In the table, 17 crystals that contain oxygen are given with their mean nearest-neighbour distance, density of states near the Fermi level and band gap, which were obtained from PBE calculations in VASP 6.6.1. Mean atomic masses are taken from the formulas and are not results of the calculations.

```
crystal	structure	mean nearest-neighbour distance (Å)	DOS within 0.2 eV of the Fermi level (states/eV per atom)	mean atomic mass (u)	band gap (eV)
LiTiC2O6	R32	1.4730	0.3	17.5	0.00
Li2MnZnO4	P-6m2	1.9131	0.5	24.8	0.00
YScV2O6	P-3m1	2.0230	0.3	33.2	0.00
CaFeSO	Pmmm	2.2229	0.5	36.0	0.00
TlCuC2O6	R-3	1.5034	0.4	38.8	0.00
LiOsGe2O6	Fm-3m	2.0612	0.3	43.8	0.00
Zn2CdNiO4	Amm2	1.9968	0.3	45.7	0.00
TiIrO4	Cmmm	1.9907	0.4	50.7	0.00
Ba2NbFeO6	Pmm2	2.1500	0.2	51.9	0.00
KLaWO4	I4mm	2.1243	0.4	60.8	0.00
Sn4O5	I4/m	2.2308	0.4	61.6	0.00
HfIn2CdO6	P-6m2	2.0914	0.1	61.7	0.00
CdO	rock salt	2.3914	0.0	64.2	0.00
CdSnO2	R3m	2.2041	0.1	65.8	0.00
ZnCuPb2O4	P4/mmm	2.0473	0.1	75.9	0.00
InHgO2	P6_3/mmc	2.2500	0.4	86.9	0.00
HgBiO2	P6_3/mmc	2.3223	0.6	110.4	0.00
```

- In general, the mean atomic mass is higher where the mean nearest-neighbour distance is larger.
- An exception is found for CaFeSO and ZnCuPb2O4: the mean nearest-neighbour distance of CaFeSO is larger (2.2229 Å against 2.0473 Å), yet its mean atomic mass is lower (36.0 u against 75.9 u).
- The largest mean nearest-neighbour distance in the table is found for CdO (2.3914 Å), the smallest for LiTiC2O6 (1.4730 Å).

The band gaps given here were calculated with PBE, which usually yields smaller values than measurement. It should be kept in mind that some of these crystals exist only on paper. Calculations of this kind do not establish whether they can be made.